## Survey of Drude plasma energy, Debye temperature and c-axis product of resistivity and mean free path in crystals of three elements

The table below lists the Drude plasma energy, Debye temperature and c-axis product of resistivity and mean free path of 8 crystals of three elements, all calculated with PBEsol in the unnamed plane-wave code.

```
crystal            Drude plasma energy (eV)  elastic Debye temperature (K)  c-axis product of resistivity and mean free path (×10⁻¹⁶ Ω m²)
Al2PtW (P4/mmm)                         6.4                          360.9                                                            7.41
AlCu2Ru (P-3m1)                         5.7                          425.8                                                           10.02
SrGa2Ir3 (P6/mmm)                       5.5                          320.5                                                            6.87
HfWN (P3m1)                             5.1                          416.0                                                           12.46
TaAl2Ru3 (P4/mmm)                       4.9                          469.6                                                           12.66
TiVC (R3m)                              4.3                          441.6                                                            7.58
Ti2VC3 (P-3m1)                          4.1                          974.7                                                           11.04
Ti2AlCu (P4mm)                          3.5                          469.5                                                           20.42
```

- The highest Debye temperature belongs to Ti2VC3 and the lowest Debye temperature to SrGa2Ir3, with 974.7 K and 320.5 K respectively.
- Sorting the table by Debye temperature shows that the Drude plasma energy mostly goes the other way, so a higher Debye temperature tends to go with a lower Drude plasma energy.
- An exception to this trend shows up with Al2PtW and SrGa2Ir3. Although Al2PtW has the higher Debye temperature of the two (360.9 K against 320.5 K), its Drude plasma energy is higher, at 6.4 eV against 5.5 eV.
- Take TaAl2Ru3 and Ti2AlCu. Their Debye temperature is almost the same, 469.6 K and 469.5 K, but the Drude plasma energy comes out clearly different, 4.9 eV and 3.5 eV.
- The mean Debye temperature is 628.6 K among the 3 crystals that contain titanium and 398.6 K among the rest.